The table below lists the effective hole mass, electronic permittivity and Debye temperature of 10 crystals that contain magnesium, calculated with PBEsol in VASP 6.6.1.

```
crystal,structure,hole mass (mₑ),electronic relative permittivity,elastic Debye temperature (K)
MgZn3Se4,P-4m2,0.28,6.65,261
Mg2SeS,P4/mmm,0.41,6.02,462
Mg3ZnSe4,P-43m,0.41,5.30,244
MgCd2S3,Imm2,0.44,5.40,245
MgZn2Cd3S6,P3m1,0.44,5.83,263
Mg4CdSe4S,Imm2,0.52,5.02,236
MgS,P6_3mc,0.74,4.12,351
Ca2MgC3N6,C2/m,0.96,3.45,441
Mg2AlGa3O8,R-3m,1.41,3.53,636
Mg4SiGeO8,P3m1,3.53,3.01,641
```

There is a general trend for the electronic permittivity to fall as the effective hole mass rises, although it does not hold for every crystal. The rule does not hold for every pair. Although MgZn2Cd3S6 has the larger effective hole mass (0.44 mₑ, compared with 0.41 mₑ for Mg3ZnSe4), its electronic permittivity of 5.83 is higher than the 5.30 of Mg3ZnSe4.

Of all the crystals in the table, Mg4SiGeO8 has the largest effective hole mass (3.53 mₑ) and MgZn3Se4 has the smallest effective hole mass (0.28 mₑ). If we split the table into crystals that contain selenium and those that do not, the 4 in the first group have a mean effective hole mass of 0.41 mₑ and the rest a mean of 1.25 mₑ. Calculations of this kind do not show whether all of these crystals can be made, and some of them exist only on paper.